### Data set of lattice parameter c, volume per atom and density of states near the Fermi level for crystals of space group P4/mbm

The lattice parameter c, volume per atom and density of states near the Fermi level given here for 16 crystals of space group P4/mbm were obtained by calculation, using PBE as implemented in VASP.

```
crystal,c (Å),volume per atom (Å³),DOS within 0.2 eV of the Fermi level (states/eV per atom)
La2InCu2,3.93,24.610,0.78
Sc2Ag2Sn,3.61,21.039,0.53
Zr2InAu2,3.59,20.948,0.63
Sc2Al2Sn,4.19,20.897,0.46
Lu2AgGe2,4.18,20.751,0.45
LiSc2Ga2,4.14,19.464,0.74
Zn3Ge2,3.96,18.378,0.36
Zr2InNi2,3.34,17.434,0.66
Sc2InNi2,3.31,17.276,0.63
Ga2Ni2Sn,2.91,15.306,0.44
SrNbO3,4.07,13.329,0.25
TaNb2B2,3.31,12.745,0.27
Nb3B2,3.30,12.723,0.29
LaB2C2,3.98,11.621,0.20
Mo3B2,3.16,11.485,0.54
GdB2C2,3.67,10.551,0.22
```

Looking at the volume per atom and the density of states near the Fermi level side by side, the two tend to rise together. Compare Zn3Ge2 with Mo3B2. Although Zn3Ge2 has the larger volume per atom (18.378 Å³, against 11.485 Å³ for Mo3B2), its density of states near the Fermi level of 0.36 states/eV per atom is lower than the 0.54 states/eV per atom of Mo3B2. The highest density of states near the Fermi level in the table belongs to La2InCu2, at 0.78 states/eV per atom. The lowest belongs to LaB2C2, at 0.20 states/eV per atom.